With optB88-vdW in CP2K, the effective hole mass and band gap were calculated for 10 crystals of three elements. The table collects the results. These calculations start from structures that had already been relaxed with PBE+D3(BJ). Mean atomic masses are derived from the formulas and do not come from the calculations.

<table>
<tr><th>crystal</th><th>structure</th><th>hole mass (mₑ)</th><th>band gap (eV)</th><th>mean atomic mass (u)</th></tr>
<tr><td>Bi2SeO5</td><td>Aem2</td><td>1.62</td><td>2.753</td><td>72.12</td></tr>
<tr><td>AlB3N4</td><td>Pmm2</td><td>1.18</td><td>2.691</td><td>14.43</td></tr>
<tr><td>MgSnO2</td><td>Pm</td><td>2.02</td><td>1.429</td><td>43.75</td></tr>
<tr><td>ScInSe3</td><td>P3m1</td><td>0.40</td><td>0.956</td><td>79.34</td></tr>
<tr><td>W3MoS8</td><td>Imm2</td><td>0.65</td><td>0.841</td><td>75.33</td></tr>
<tr><td>W2TeSe3</td><td>Pmc2_1</td><td>0.90</td><td>0.830</td><td>122.03</td></tr>
<tr><td>WMoS4</td><td>P-6m2</td><td>0.68</td><td>0.809</td><td>68.01</td></tr>
<tr><td>Sb8Te3Se9</td><td>Pm</td><td>0.77</td><td>0.527</td><td>103.38</td></tr>
<tr><td>Sn2Se3S</td><td>P2/m</td><td>0.60</td><td>0.498</td><td>84.40</td></tr>
<tr><td>GaInSe2</td><td>P6_3mc</td><td>0.12</td><td>0.331</td><td>85.62</td></tr>
</table>

Of all entries, MgSnO2 has the largest effective hole mass (2.02 mₑ) and GaInSe2 the smallest (0.12 mₑ). On the whole, effective hole mass follows band gap: where the band gap is larger, the effective hole mass tends to be larger. Not every pair follows this. ScInSe3 has a larger band gap than Sb8Te3Se9, 0.956 eV against 0.527 eV, yet its effective hole mass is smaller: 0.40 mₑ against 0.77 mₑ.